Table of change in volume per atom, distance to the site's neighbours and maximum gap near the Fermi level for point defects in crystals that contain zirconium

Listed here are the change in volume per atom, distance to the site's neighbours and maximum gap near the Fermi level of 6 point defects in crystals that contain zirconium. All values were obtained from PBE calculations run in CP2K.

| crystal | crystal structure | defect | change in volume (%) | mean distance to neighbours (Å) | max. gap near the Fermi level (eV) |
|---|---|---|---|---|---|
| ZrSe2 | Pca2_1 | Y-doped, cell of 24 atoms | 1.61 | 2.89 | 0.713 |
| Ba3Zr2O7 | I4/mmm | 7.14% As | 6.33 | 2.64 | 1.302 |
| ZrHfSi2S2 | P4mm | Sn-doped, cell of 24 atoms | 2.80 | 2.87 | 0.260 |
| BaZrO3 | P4/mmm | 16.7% Cl, +1.5% biaxial strain in the (001) plane | 3.57 | 2.42 | 2.952 |
| ZrPtGe | half-Heusler | Lu-doped, cell of 24 atoms | 1.06 | 2.76 | 1.225 |
| ZrHfO4 | P-4m2 | 25% F | 9.46 | 2.21 | 3.461 |

The largest maximum gap near the Fermi level in the table is found for ZrHfO4 with 25% F (3.461 eV), and the smallest maximum gap near the Fermi level for Sn-doped ZrHfSi2S2 (0.260 eV). Where a crystal has a larger distance to the site's neighbours than another, its maximum gap near the Fermi level is in most cases smaller. A counterexample is given by Y-doped ZrSe2 and Sn-doped ZrHfSi2S2. Although Y-doped ZrSe2 has the larger distance to the site's neighbours (2.89 Å against 2.87 Å), a larger maximum gap near the Fermi level is obtained for it (0.713 eV against 0.260 eV). A mean maximum gap near the Fermi level of 2.572 eV is obtained for the 3 crystals that contain oxygen, compared with 0.733 eV for the others.